Elemental crystals compared by elastic constant C44, mean nearest-neighbour distance and transverse speed of sound

With PET-OMAD-S in UPET, we calculate the elastic constant C44, mean nearest-neighbour distance and transverse speed of sound of 17 elemental crystals and list them below.

| crystal | structure | C44 (GPa) | mean nearest-neighbour distance (Å) | transverse speed of sound (km/s) |
|---|---|---|---|---|
| C | diamond | 523.43 | 1.5392 | 11.514 |
| Si | diamond | 62.44 | 2.3526 | 4.671 |
| Cr | bcc | 71.24 | 2.4341 | 3.456 |
| Si | Pm-3m | 17.18 | 2.5101 | 3.649 |
| Cu | fcc | 83.77 | 2.5202 | 2.354 |
| Rh | fcc | 200.74 | 2.6713 | 3.745 |
| Tc | fcc | 134.08 | 2.7104 | 2.919 |
| Pd | fcc | 65.62 | 2.7393 | 1.631 |
| Pt | fcc | 53.58 | 2.7681 | 1.355 |
| Sn | diamond | 24.65 | 2.8272 | 1.805 |
| Nb | bcc | 15.66 | 2.8350 | 1.589 |
| Ag | hcp | 35.32 | 2.8536 | 1.948 |
| Ag | fcc | 53.41 | 2.8635 | 1.940 |
| Au | fcc | 22.59 | 2.8827 | 0.954 |
| Sb | R-3m | 31.48 | 2.9266 | 1.921 |
| Zr | hcp | 25.13 | 3.1484 | 2.064 |
| Bi | Pm-3m | 8.40 | 3.2184 | 1.414 |

Of all entries, C shows the highest elastic constant C44 (523.43 GPa), while Bi shows the lowest elastic constant C44 (8.40 GPa). On the whole, the crystals with the higher elastic constant C44 have the smaller mean nearest-neighbour distance. The tendency fails for Ag (fcc) against Si (Pm-3m): the elastic constant C44 of Ag (fcc) is higher (53.41 GPa versus 17.18 GPa), and still its mean nearest-neighbour distance is larger (2.8635 Å versus 2.5101 Å). We find a further counterexample in Rh and Si (diamond). The elastic constant C44 of Rh is higher (200.74 GPa compared with 62.44 GPa), but the mean nearest-neighbour distance of Rh is larger than that of Si (diamond), at 2.6713 Å against 2.3526 Å.